Below are 9 films with (010) faces. For each, the work function, density of states near the Fermi level and mean nearest-neighbour distance were calculated. The calculations used PBEsol in the unnamed code.

```
crystal          crystal structure                     film  work function (eV)  DOS within 0.2 eV of the Fermi level (states/eV per atom)  mean nearest-neighbour distance (Å)
TaNb(010)                     Cmmm                   13.9 Å                4.71                                                      1.349                               2.7823
Ti3Al2Mo5(010)                   –  12 Å, Al at the surface                4.53                                                      1.018                               2.6394
Rh2Sn(010)                    Pnma                    6.3 Å                4.68                                                      1.047                               2.6191
Ba6NO3F2(010)                 C2/m                   11.7 Å                2.14                                                      0.301                               2.5748
RhIr3(010)                    C2/m                    5.4 Å                5.01                                                      1.856                               2.5432
BaSrRh4Ge4(010)               C2/m                    4.2 Å                3.81                                                      0.648                               2.5404
Fe2Ni3Cu4(010)                   –  11 Å, Fe at the surface                4.76                                                      0.836                               2.4566
PdPtSiGe(010)               Pmc2_1                   18.3 Å                4.31                                                      0.345                               2.4440
Pd2SiGe(010)                Pmc2_1                   12.3 Å                4.37                                                      0.422                               2.4351
```

In most pairs of crystals, the one with the larger work function also has the higher density of states near the Fermi level. Check Fe2Ni3Cu4(010) and Rh2Sn(010) for yourself. Fe2Ni3Cu4(010) has the larger work function (4.76 eV, against 4.68 eV for Rh2Sn(010)), yet its density of states near the Fermi level (0.836 states/eV per atom) is lower than that of Rh2Sn(010) (1.047 states/eV per atom). The work function is largest for RhIr3(010) and smallest for Ba6NO3F2(010). The values are 5.01 eV and 2.14 eV.